**Comparing shear modulus and elastic constant C33 across crystals of space group P4mm**

The table gives calculated shear modulus and elastic constant C33 for 11 crystals of space group P4mm. The calculations were done in UPET at the PET-OMat-S level.

```
crystal      shear modulus (GPa)  C33 (GPa)
Co3Au5                     27.26        153
Ba2TiSnO6                  82.40        166
MnFe3Ni2Pd2                72.34        183
Sr2GaAsN4                  35.84        186
Fe5Co6NiPt2                70.43        216
TiAlCoRh                   68.00        216
Mn2Fe2Ni3Pd                64.97        226
MnFeCoNi9                  92.59        249
VCr2WN2                   155.30        529
Nb2W2CN                   140.14        553
Nb3Mo3CN5                  97.96        573
```

Looking at the elastic constant C33, the two ends are Nb3Mo3CN5 (573 GPa) and Co3Au5 (153 GPa). When we compare the shear modulus with the elastic constant C33, we see that a higher shear modulus usually comes with a higher elastic constant C33. This does not hold for Ba2TiSnO6 and Mn2Fe2Ni3Pd, though: the shear modulus of Ba2TiSnO6 is higher (82.40 GPa compared with 64.97 GPa), yet its elastic constant C33 is lower than that of Mn2Fe2Ni3Pd (166 GPa compared with 226 GPa). MnFe3Ni2Pd2 compared with TiAlCoRh does not follow the tendency either. With 72.34 GPa against 68.00 GPa, MnFe3Ni2Pd2 has the higher shear modulus, yet MnFe3Ni2Pd2 has an elastic constant C33 of 183 GPa, which is lower than the 216 GPa we got for TiAlCoRh.